### Computed bulk modulus, Young's modulus, maximum zone-centre phonon frequency without LO shift and density of crystals of four elements

For 7 crystals of four elements, the table gives the bulk modulus, Young's modulus, maximum zone-centre phonon frequency without LO shift and density. The values come from calculations with MACE-MPA-0, carried out in MACE.

\begin{tabular}{lrrrrr}
\hline
crystal & structure & bulk modulus (GPa) & Young's modulus (GPa) & max. phonon at Γ, no LO shift (cm⁻¹) & density (g/cm³) \\
\hline
AlInBiP & R3m & 52.9 & 47 & 383.7 & 5.36 \\
Sc2Hf3C4O & R3m & 204.9 & 336 & 645.4 & 9.13 \\
CoPd3SiGe3 & Pm & 130.2 & 133 & 274.4 & 8.55 \\
Mg2Hg2SeS3 & R3m & 50.0 & 45 & 348.1 & 4.97 \\
ZnHgTeS & P-4m2 & 43.8 & 35 & 247.8 & 6.28 \\
Zr2MnCoSe2 & R3m & 162.0 & 90 & 250.1 & 7.33 \\
Pt5RuSiGe2 & Pm & 172.9 & 100 & 352.9 & 15.13 \\
\hline
\end{tabular}

Among these crystals, Pt5RuSiGe2 reaches the highest density. The crystal with the lowest density is Mg2Hg2SeS3. Crystals with a higher bulk modulus tend to have a higher density as well. The tendency does not hold for AlInBiP and ZnHgTeS. Although the bulk modulus is higher for AlInBiP, at 52.9 GPa compared with 43.8 GPa, its density of 5.36 g/cm³ is lower than the 6.28 g/cm³ of ZnHgTeS.